Computed mean nearest-neighbour distance and surface energy for a set of films that contain aluminium

The table lists the mean nearest-neighbour distance and surface energy of 13 films that contain aluminium, calculated with PET-MAD-S 1.6 in UPET 0.3.1.

```
crystal           crystal structure    film  mean nearest-neighbour distance (Å)  surface energy (J/m²)
AlB2N3(11-20)                  P3m1   5.5 Å                                1.492                    0.5
AlAs(001)                 rock salt   7.9 Å                                2.578                    0.5
AlGa4As5(100)                  Imm2   4.0 Å                                2.403                    0.6
Al2SbP(11-20)                   R3m   8.3 Å                                2.425                    0.6
MgAl2InSi2(100)              Pmn2_1   7.9 Å                                2.645                    0.7
Al2Ga2InAs5(010)                 Cm   6.2 Å                                2.455                    0.8
Al2GaAs3(100)                 I-4m2   6.0 Å                                2.436                    0.8
Al3AsP2(11-20)                 P3m1   9.8 Å                                2.357                    0.9
LaAl3Cu(100)                   I4mm  10.6 Å                                2.597                    1.3
TaAlO4(010)                    Pbcn  11.3 Å                                1.833                    1.4
AlPt(001)                     P2_13   9.8 Å                                2.546                    1.6
Al2O3(001)                     C2/m  16.4 Å                                1.768                    1.7
V2Al5(100)                   P4/mbm  13.4 Å                                2.618                    2.2
```

Knowing the surface energy of a crystal in this set gives little indication of its mean nearest-neighbour distance. The mean nearest-neighbour distance ranges from 1.492 Å for AlB2N3(11-20) to 2.645 Å for MgAl2InSi2(100).